This table holds the calculated maximum lasting d-shell moment, quasiparticle mass enhancement and maximum instantaneous d-shell moment of 9 crystals that contain nickel. The calculations were done in w2dynamics 1.1.5 on the bands of Quantum ESPRESSO 7.5 at the PBEsol+DMFT level. The structures used here come from an earlier relaxation with r2SCAN. The DMFT results are for the paramagnetic state at 600 K. Keep in mind that the mean atomic mass comes from the chemical formula, not from the calculations.

| crystal | max. lasting moment of a d shell (μB) | mass enhancement | max. instantaneous moment of a d shell (μB) | mean atomic mass (u) |
|---|---|---|---|---|
| Al2NiCu (Heusler) | 0.00 | 1.06 | 0.9 | 44.05 |
| InNiBi (half-Heusler) | 0.05 | 1.18 | 0.9 | 127.50 |
| NiCuAgSn (Pmmm) | 0.06 | 1.22 | 0.9 | 87.20 |
| Ni4AgSn2Sb (I4/mmm) | 0.06 | 1.24 | 0.9 | 87.73 |
| Ga2Ni9Ge (P-3m1) | 0.15 | 1.67 | 1.0 | 61.69 |
| NiCu3 (P6_3/mmc) | 0.15 | 1.36 | 1.0 | 62.33 |
| NiPt3 (Cu3Au type) | 0.48 | 1.74 | 1.1 | 160.98 |
| Co3Ni3Ir (R3m) | 0.97 | 2.26 | 1.7 | 77.87 |
| Co2Ni4Pt3 (C2/m) | 1.33 | 2.48 | 1.8 | 104.21 |

The quasiparticle mass enhancement is largest for Co2Ni4Pt3 (2.48) and smallest for Al2NiCu (1.06). Crystals with a larger quasiparticle mass enhancement mostly have a larger maximum lasting d-shell moment as well. Splitting the table helps here: the 3 crystals that contain copper have an average quasiparticle mass enhancement of 1.21, the other crystals one of 1.76.